We calculate band gaps for 14 crystals of space group R-3m that contain fluorine with PBE0@PBE, using GPAW, and list them below. A prior relaxation with PBE supplies the structures used here. The atomic mass column needs no calculation. Each value derives from the formula.

```
crystal     mean atomic mass (u)  band gap (eV)
LiGaF4                     25.44            7.2
NaLiAs2F12                 25.48            8.1
LiAgF2                     38.20            4.0
Rb4PdPtF12                 48.41            4.6
CaPbF4                     53.88            6.7
CaZnI2F2                   66.21            5.2
K4PdPtF12                  38.10            4.5
NaYF4                      31.31            9.6
NaLiBi2F12                 42.24            5.4
Na4PdPtF12                 34.52            4.5
SrPbF4                     61.80            6.7
BaPbF4                     70.09            6.9
LiTlF4                     47.89            5.1
Cs4PdPtF12                 58.95            4.6
```

At the top in band gap stands NaYF4 with 9.6 eV, at the bottom LiAgF2 with 4.0 eV. Knowing the band gap of a crystal here says little about its mean atomic mass. Crystals that contain palladium (4 in the table) average 4.5 eV in band gap, against 6.5 eV for the others. The crystals CaZnI2F2 and LiTlF4 have nearly the same band gap, 5.2 eV and 5.1 eV, but clearly different mean atomic masses, 66.21 u and 47.89 u.